# Computed outward shift of the neighbours, maximum shift of a host atom, density of states near the Fermi level and defect formation energy of point defects in crystals that contain germanium

We calculate the outward shift of the neighbours, maximum shift of a host atom, density of states near the Fermi level and defect formation energy of 9 point defects in crystals that contain germanium with PBE, using the unnamed plane-wave code, and collect the results in the table below.

```
crystal     crystal structure                                               defect  mean outward shift of neighbours (Å)  max. shift of a host atom (Å)  DOS within 0.4 eV of the Fermi level (states/eV per atom)  defect formation energy (eV)
WMoSi2Ge2                Amm2                   W-on-Mo antisite, cell of 36 atoms                                 0.003                            0.0                                                      0.203                          0.56
PdPtSiGe               Pmc2_1                  Pt-on-Pd antisite, cell of 32 atoms                                 0.004                            0.0                                                      0.279                         −0.23
CoPtSiGe                   Pm    Ge-on-Si antisite (site 1 of 2), cell of 32 atoms                                 0.046                            0.1                                                      0.323                          0.42
Pt8Si5Ge3                  Pm    Ge-on-Si antisite (site 2 of 4), cell of 32 atoms                                 0.056                            0.1                                                      0.279                          0.37
Na2Au2GePb                 Cm           Na vacancy (site 2 of 2), cell of 23 atoms                                −0.024                            0.2                                                      0.332                          1.24
Ni2SiGe                  Pmm2                         Si vacancy, cell of 31 atoms                                −0.038                            0.2                                                      0.505                          1.82
W2Si3Ge                  Amm2  W vacancy (next to 2 Ge and 8 Si), cell of 35 atoms                                −0.055                            0.2                                                      0.150                          2.53
LaIrGe3                  I4mm    Ir-on-Ge antisite (4-fold site), cell of 25 atoms                                −0.043                            0.2                                                      0.358                          0.90
GeSn                     Pmma                         Ge vacancy, cell of 31 atoms                                −0.455                            0.7                                                      0.312                          1.44
```

The table shows a tendency for the defect formation energy to decrease as the outward shift of the neighbours increases. A case that does not fit is the comparison of the Ge-on-Si antisite in CoPtSiGe (outward shift of the neighbours 0.046 Å, defect formation energy 0.42 eV) with the Pt-on-Pd antisite in PdPtSiGe (outward shift of the neighbours 0.004 Å, defect formation energy −0.23 eV), where the larger outward shift of the neighbours is accompanied by a higher defect formation energy. Grouping the 3 crystals that contain platinum gives a mean defect formation energy of 0.19 eV. Outside this group the mean is 1.42 eV.